# Crystals of three elements: formation energy and volume per atom

Values of formation energy and volume per atom for 16 crystals of three elements. They were calculated in SevenNet with SevenNet-l3i5. Mean atomic mass comes from the formula alone, not from the calculations.

```
crystal,structure,formation energy (eV/atom),mean atomic mass (u),volume per atom (Å³)
Cr3NiPb4,P-3m1,0.49,130.4,23.05
CoNi3Cu8,Pm-3m,0.43,61.9,13.61
NbGa2W5,P-4m2,-0.02,143.9,16.08
FeCoTe2,Imm2,-0.02,92.5,17.39
TiCo6W,P-6m2,-0.23,73.2,11.63
Al5CoCu,Cm,-0.30,36.8,14.31
Ni4Si3Ge,P2_1,-0.37,49.0,11.88
ZnGa2Te4,I-4,-0.40,102.2,31.66
TiAlRu2,P4/mmm,-0.77,69.2,14.17
BaPt2Se3,P4_12_12,-0.90,127.4,27.71
Zr4CN,Cmmm,-0.91,65.2,16.84
Ti3CN2,P-3m1,-1.50,30.6,9.82
TlSnF3,cubic perovskite,-2.05,76.0,20.99
SrHF,P4/nmm,-2.21,35.9,16.43
TiTl3F6,Fm-3m,-2.44,77.5,20.20
Ti3GaO6,R3,-2.59,30.9,10.58
```

Volume per atom ranges from 9.82 Å³ for Ti3CN2 to 31.66 Å³ for ZnGa2Te4. There is a tendency here. Crystals with a higher mean atomic mass usually have a larger volume per atom.

Compare TiCo6W with SrHF. TiCo6W has the higher mean atomic mass (73.2 u against 35.9 u), but its volume per atom is smaller (11.63 Å³ against 16.43 Å³). The 5 crystals that contain titanium have a mean volume per atom of 13.28 Å³. The others have a mean volume per atom of 19.09 Å³.